**Computed elastic constant C12 and shear modulus of selected crystals of space group R3m**

We calculated the elastic constant C12 and shear modulus of 20 crystals of space group R3m with PET-OMat-S, using UPET. The results are collected in the table. One column, the mean atomic mass, comes from the formula rather than from the calculations.

| crystal | C12 (GPa) | mean atomic mass (u) | shear modulus (GPa) |
|---|---|---|---|
| LiIn3Pt2 | 66.5 | 124 | 14.82 |
| ScAlBi2 | 24.8 | 122 | 6.39 |
| MgCd4Te4Se | 27.5 | 106 | 12.81 |
| Ta3V8W | 158.9 | 95 | 58.13 |
| In4Sb2PN | 43.4 | 93 | 8.12 |
| Co2Ni2Pt | 141.7 | 86 | 98.30 |
| Si3Sn5 | 26.1 | 85 | 28.92 |
| ZnSiSb2 | 42.6 | 84 | 17.49 |
| ScTaPd2Si2 | 109.5 | 82 | 48.42 |
| MnCdSe2 | 38.0 | 81 | 12.80 |
| GaInAsP | 37.1 | 73 | 33.74 |
| Ga5As4P | 36.4 | 68 | 39.83 |
| Mn2TeS | 17.7 | 67 | 6.47 |
| In2B2SbAsN2 | 57.0 | 59 | 51.10 |
| HfSi3Ge2C2 | 52.4 | 54 | 27.15 |
| Y2ScInN4 | 99.6 | 49 | 94.06 |
| Li4ZnIn2Co | 28.4 | 48 | 25.25 |
| AlGa4P5 | 44.1 | 46 | 49.35 |
| ScGe3B3 | 79.1 | 42 | 20.59 |
| ZnSiCS | 54.7 | 34 | 87.38 |

- The elastic constant C12 ranges from 17.7 GPa for Mn2TeS to 158.9 GPa for Ta3V8W.
- If one sorts the crystals by elastic constant C12, the shear modulus mostly increases along with it: a higher elastic constant C12 tends to come with a higher shear modulus.
- One exception is LiIn3Pt2. Its elastic constant C12 is higher than that of Ga5As4P (66.5 GPa against 36.4 GPa), and still its shear modulus, at 14.82 GPa, is lower than that of Ga5As4P, at 39.83 GPa.
- Another such case is In4Sb2PN compared with Si3Sn5. The elastic constant C12 of In4Sb2PN, 43.4 GPa, is higher than the 26.1 GPa found for Si3Sn5, yet the shear modulus of In4Sb2PN (8.12 GPa) is lower than that of Si3Sn5 (28.92 GPa).
- Compare In4Sb2PN and AlGa4P5. Their elastic constant C12 is close (43.4 GPa against 44.1 GPa), their shear modulus is not (8.12 GPa against 49.35 GPa).